The density, band gap and mean nearest-neighbour distance of 12 crystals that contain indium fill the table below. None of these numbers is measured. GPAW 26.7.0 computes them all with r2SCAN+D3(BJ).

```
crystal,density (g/cm³),band gap (eV),mean nearest-neighbour distance (Å)
GaIn2Se4 (P3m1),5.4,0.0,2.564
InAlSb2 (P-4m2),5.1,1.1,2.706
InCuI4 (C2/m),5.7,0.3,2.872
AlIn2Sb3 (P3m1),5.3,0.7,2.731
AlInSbAs (Pmm2),5.0,0.7,2.574
AlInBiAs (R3m),6.0,0.0,2.567
GaIn3S4 (P3m1),4.5,1.3,2.476
GaInAsP (R3m),5.0,0.4,2.465
InSe (Pnnm),6.1,1.0,2.639
In2Te5 (Cmc2_1),5.9,1.0,2.807
AlInSbAs (R3m),5.0,0.5,2.545
GaInBP3 (P3m1),4.2,0.4,2.202
```

The mean nearest-neighbour distance and the band gap show no clear relation in this table. GaIn2Se4 and AlInSbAs (Pmm2) have nearly the same mean nearest-neighbour distance, 2.564 Å and 2.574 Å, but clearly different band gaps, 0.0 eV and 0.7 eV.